### Point defects in crystals that contain boron: substitution energy, distance to the site's neighbours and change in volume per atom

The table below lists the substitution energy, distance to the site's neighbours and change in volume per atom of 9 point defects in crystals that contain boron, calculated with HSE06 in the unnamed plane-wave code.

```
crystal,crystal structure,defect,substitution energy (eV),mean distance to neighbours (Å),change in volume (%)
AgBC4N4,P-43m,"As-doped, cell of 40 atoms",2.279,1.639,3.11
MnB2,P6/mmm,"Zn-doped, cell of 24 atoms",2.296,2.373,2.67
W2B,I4/mcm,"Bi-doped, cell of 24 atoms",5.516,2.851,2.39
NbB,Cmcm,"P-doped, cell of 28 atoms",0.772,2.059,1.84
Ru2B3,P6_3/mmc,"Ag-doped, cell of 40 atoms",4.939,2.270,1.32
B,R-3m,"Li-doped, cell of 48 atoms",4.223,2.040,0.36
B13C2,R-3m,"N-doped, cell of 60 atoms",-0.335,1.732,-0.71
CuBSe2,I-42d,"S-doped, cell of 32 atoms",-0.370,1.950,-1.10
HfB2,P6/mmm,"Mo-doped, cell of 24 atoms",2.427,2.479,-1.76
```

Looking down the columns, the crystals with the higher substitution energy usually also have the larger distance to the site's neighbours. As-doped AgBC4N4 and S-doped CuBSe2 go against this. The substitution energy of As-doped AgBC4N4 is higher (2.279 eV against -0.370 eV), but its distance to the site's neighbours is smaller than that of S-doped CuBSe2 (1.639 Å against 1.950 Å). Of all the crystals here, Bi-doped W2B has the largest distance to the site's neighbours (2.851 Å), while As-doped AgBC4N4 has the smallest (1.639 Å).